Distance to the site's neighbours and change in volume per atom for a set of point defects in crystals that contain oxygen

Data: distance to the site's neighbours and change in volume per atom of 12 point defects in crystals that contain oxygen, each value calculated in UPET with PET-OMat-S.

```
crystal   crystal structure                      defect  mean distance to neighbours (Å)  change in volume (%)
GeC3O8                   C2                     12.5% N                           1.4593                 −0.20
KRu2BiO6               Imm2                     16.7% N                           1.7918                  0.59
ScAgO2             P6_3/mmc                    12.5% Mg                           1.9346                 −0.50
MoO3              ReO3 type  Ta-doped, cell of 32 atoms                           1.9668                  1.19
ZnGaTlO4                R3m  Fe-doped, cell of 28 atoms                           1.9852                  0.49
WO3                  P6/mmm                    16.7% Hf                           2.0462                  3.39
Li2PdO2                Immm   F-doped, cell of 45 atoms                           2.1059                  0.64
SiSn3O8                Cmmm  Bi-doped, cell of 24 atoms                           2.2094                  3.49
Y2Ge2O7                C2/m  Ca-doped, cell of 33 atoms                           2.4273                  0.68
YTaO4                  P2/c                    3.12% Se                           2.5096                  5.33
Li3PO4                P-43n  Hg-doped, cell of 32 atoms                           2.5463                  7.07
CaWO4                I4_1/a                      25% Ba                           2.6846                  7.42
```

Highest value of distance to the site's neighbours: CaWO4 with 25% Ba, 2.6846 Å. Lowest value: GeC3O8 with 12.5% N, 1.4593 Å. Crystals with a larger distance to the site's neighbours mostly have a larger change in volume per atom as well. F-doped Li2PdO2 and Ta-doped MoO3 run against this tendency. F-doped Li2PdO2 has the larger distance to the site's neighbours, 2.1059 Å against 1.9668 Å, but its change in volume per atom, 0.64 %, is smaller than the 1.19 % of Ta-doped MoO3.